We calculated the mean nearest-neighbour distance and density of 15 crystals of space group P-4m2 that contain arsenic with PET-MAD-S 1.6+D3(BJ), using UPET 0.3.1, and collected the results in the table. The mean atomic mass column needs no calculation of the crystal. The formula fixes it.

| crystal | mean atomic mass (u) | mean nearest-neighbour distance (Å) | density (g/cm³) |
|---|---|---|---|
| AlBAs2 | 46.9 | 2.244 | 4.39 |
| Ga2AsP | 61.3 | 2.388 | 4.82 |
| Al2AsP | 40.0 | 2.392 | 3.10 |
| GaAlAs2 | 61.6 | 2.444 | 4.55 |
| Li2Zn2AsP | 41.8 | 2.479 | 4.36 |
| Ga3CuAs2Te2 | 84.7 | 2.489 | 5.71 |
| AlInAs2 | 72.9 | 2.502 | 4.82 |
| GaInAs2 | 83.6 | 2.506 | 5.52 |
| GaIn2As2P | 80.0 | 2.510 | 5.28 |
| Ga2SbAs | 84.0 | 2.516 | 5.50 |
| Al2SbAs | 62.7 | 2.526 | 4.04 |
| In2AsP | 83.9 | 2.573 | 5.23 |
| GaIn5As6 | 91.1 | 2.589 | 5.60 |
| In4SbAsP2 | 89.7 | 2.604 | 5.30 |
| In2SbAs | 106.6 | 2.692 | 5.70 |

Among these crystals, AlBAs2 has the smallest mean nearest-neighbour distance (2.244 Å) and In2SbAs the largest (2.692 Å). As a rule, the higher the mean atomic mass, the larger the mean nearest-neighbour distance, though not without exceptions.

Al2SbAs and Ga3CuAs2Te2 break the rule: Ga3CuAs2Te2 has a higher mean atomic mass (84.7 u against 62.7 u) and still a smaller mean nearest-neighbour distance (2.489 Å against 2.526 Å). Compare Al2SbAs 2.526 Å, Ga2SbAs 2.516 Å, In2SbAs 2.692 Å: one element moves down its group, yet the mean nearest-neighbour distance changes direction along the way.